### Table of minimum direct gap and effective electron mass for crystals that contain oxygen

The table below lists the minimum direct gap and effective electron mass of 19 crystals that contain oxygen, all calculated with r2SCAN+D3(BJ) in VASP 6.6.1.

```
crystal      structure  minimum direct gap (eV)  electron mass (mₑ)
Cu2Bi2SeSO2       P4mm                    0.860                 0.3
HgO             P3_221                    1.553                 2.2
In2Ge4O11          P-1                    1.615                 0.3
Cu2SO4            Fddd                    1.648                 0.8
ZnSn3O4           Pmm2                    1.900                 0.5
MgSn3O4           Pmm2                    2.154                 0.4
Au2C2SN2O           Pm                    2.183                 0.9
SeO2              Aea2                    2.276                 1.3
RuO4             P-43n                    2.593                 2.3
SrSnO3          I4/mcm                    2.593                 0.3
PbO               Pbcm                    2.725                 0.3
BiBrO           P4/nmm                    2.771                 0.4
MgHfO3            P4mm                    2.966                 0.4
KNO3               R3m                    3.522                 2.9
TeH2O3              P1                    4.217                 0.8
As2O3            Fd-3m                    4.599                 1.3
CaH2O2           P-3m1                    4.968                 0.5
MgAl2O4         spinel                    6.334                 0.4
Si2H2O3            R-3                    7.010                 1.2
```

The minimum direct gap does not follow the effective electron mass in any evident way here. In this set, Si2H2O3 stands at the top in minimum direct gap, with 7.010 eV, and Cu2Bi2SeSO2 at the bottom, with 0.860 eV.